### Calculated mean nearest-neighbour distance, minimum direct gap and density of crystals of space group I-4

Below we give the mean nearest-neighbour distance, minimum direct gap and density for 10 crystals of space group I-4, as calculated with r2SCAN in GPAW 26.7.0. We derive the mean atomic mass from each formula, independently of the calculations.

```
crystal	mean nearest-neighbour distance (Å)	minimum direct gap (eV)	density (g/cm³)	mean atomic mass (u)
Al2CdS4	2.30	3.44	3.08	42.09
Al2CdTe4	2.66	2.21	4.88	96.68
BPO4	1.48	8.48	2.78	17.63
Si4Ge5Sn	2.43	1.47	4.35	59.42
Na2HgI4	2.91	2.70	4.05	107.74
InCu2BS4	2.11	1.58	4.51	47.62
Al2CdSe4	2.44	2.66	4.39	68.89
SiSnSe4	2.33	2.09	4.35	77.11
Ga2HgS4	2.34	2.09	4.82	66.90
Ga2CuAuSe4	2.45	0.15	6.38	89.48
```

A larger mean nearest-neighbour distance mostly goes with a higher mean atomic mass in this set. One exception is Si4Ge5Sn: its mean nearest-neighbour distance is larger than that of SiSnSe4 (2.43 Å against 2.33 Å), yet its mean atomic mass is lower (59.42 u against 77.11 u). Of all entries, Na2HgI4 shows the largest mean nearest-neighbour distance, at 2.91 Å, while BPO4 shows the smallest mean nearest-neighbour distance, at 1.48 Å.